## Table of band gap, density and volume per atom: crystals of space group C2

Using VASP at the PBE level, I obtained the band gap, density and volume per atom of 7 crystals of space group C2, as listed below. Unlike the other columns, the mean atomic mass comes from the formula and not from any calculation.

\begin{tabular}{lrrrr}
\hline
crystal & band gap (eV) & density (g/cm³) & mean atomic mass (u) & volume per atom (Å³) \\
\hline
LaYNb2O8 & 3.8 & 5.59 & 45.13 & 13.415 \\
Si2TeS3 & 2.2 & 2.92 & 46.66 & 26.498 \\
Li2HfWO6 & 3.5 & 6.22 & 47.22 & 12.602 \\
Al2Cu2SbPCl2 & 1.2 & 3.24 & 50.59 & 25.957 \\
Hf3Si3N8 & 1.9 & 7.33 & 52.27 & 11.846 \\
Al8Cu2PtRu & 0.0 & 5.70 & 53.26 & 15.508 \\
HfTiSi2Ge2 & 0.0 & 7.33 & 71.30 & 16.162 \\
\hline
\end{tabular}

In this table Si2TeS3 has the largest volume per atom, 26.498 Å³, and Hf3Si3N8 the smallest, 11.846 Å³. Crystals with a larger volume per atom mostly have a lower density. Not every pair follows this. For HfTiSi2Ge2 the volume per atom is 16.162 Å³ and for LaYNb2O8 it is 13.415 Å³, so HfTiSi2Ge2 has the larger volume per atom, yet the density of HfTiSi2Ge2, 7.33 g/cm³, is higher than that of LaYNb2O8, 5.59 g/cm³. I find HfTiSi2Ge2 denser than LaYNb2O8 despite its larger volume per atom. This follows from the heavier atoms of HfTiSi2Ge2, with a mean mass of 71.30 u compared with 45.13 u for LaYNb2O8. Averaged over the 3 crystals that contain hafnium, the volume per atom is 13.537 Å³. The remaining crystals average 20.345 Å³.